7 crystals of space group I-4m2 that contain carbon are listed below with their lattice parameter a, c-axis phonon-limited resistivity at 300 K and Debye temperature. All values were calculated with PBEsol in the unnamed code.

| crystal | a (Å) | c-axis phonon-limited resistivity at 300 K (μΩ cm) | elastic Debye temperature (K) |
|---|---|---|---|
| Ti4CN2 | 4.2067 | 44.44 | 749.93 |
| ZrTi2WC4 | 4.3975 | 39.13 | 750.18 |
| Ti2Mo2CN | 4.1977 | 81.88 | 533.30 |
| VMoC | 4.1547 | 115.67 | 610.59 |
| WMoC | 4.2695 | 25.18 | 546.20 |
| Ta2Mo2CN | 4.3337 | 27.74 | 501.36 |
| TiTa2NbC4 | 4.4103 | 19.17 | 689.72 |

Of all entries, TiTa2NbC4 shows the largest lattice parameter a (4.4103 Å) and VMoC the smallest lattice parameter a (4.1547 Å). In most cases, the lattice parameter a is smaller where the c-axis phonon-limited resistivity at 300 K is higher. ZrTi2WC4 has a higher c-axis phonon-limited resistivity at 300 K than WMoC (39.13 μΩ cm against 25.18 μΩ cm). Its lattice parameter a is nevertheless larger: 4.3975 Å against 4.2695 Å. Calculations of this kind say nothing about synthesis. Some of the crystals listed exist only on paper.